Computed density of states near the Fermi level, defect formation energy and maximum shift of a host atom of platinum vacancies

For 7 platinum vacancies, the table reports the density of states near the Fermi level, defect formation energy and maximum shift of a host atom. These are calculated values: the unnamed code was used with PBE throughout.

```
crystal	crystal structure	defect	DOS within 0.4 eV of the Fermi level (states/eV per atom)	defect formation energy (eV)	max. shift of a host atom (Å)
MnPt3	Cu3Au type	Pt vacancy, cell of 31 atoms	0.85	1.315	0.1
FePt	R-3m	Pt vacancy, cell of 31 atoms	0.98	1.761	0.1
Pd2Pt2Si3Ge	Pm	Pt vacancy (next to 2 Ge, 4 Pd and 4 Si), cell of 31 atoms	0.28	2.066	0.2
PdPtSiGe	Pmc2_1	Pt vacancy, cell of 31 atoms	0.28	1.385	0.3
BaSrPt2Sb6	Amm2	Pt vacancy (site 2 of 2), cell of 29 atoms	0.44	0.885	0.2
Pt2Si3	P6_3/mmc	Pt vacancy, cell of 29 atoms	0.26	2.352	0.7
PdPtGe2	Pmn2_1	Pt vacancy, cell of 31 atoms	0.30	1.462	0.2
```

Of all crystals in the table, the Pt vacancy in FePt has the highest density of states near the Fermi level (0.98 states/eV per atom) and the Pt vacancy in Pt2Si3 the lowest (0.26 states/eV per atom). As a general tendency, the maximum shift of a host atom is smaller where the density of states near the Fermi level is higher. The mean density of states near the Fermi level is 0.27 states/eV per atom for the 3 crystals that contain silicon and 0.64 states/eV per atom for all the others.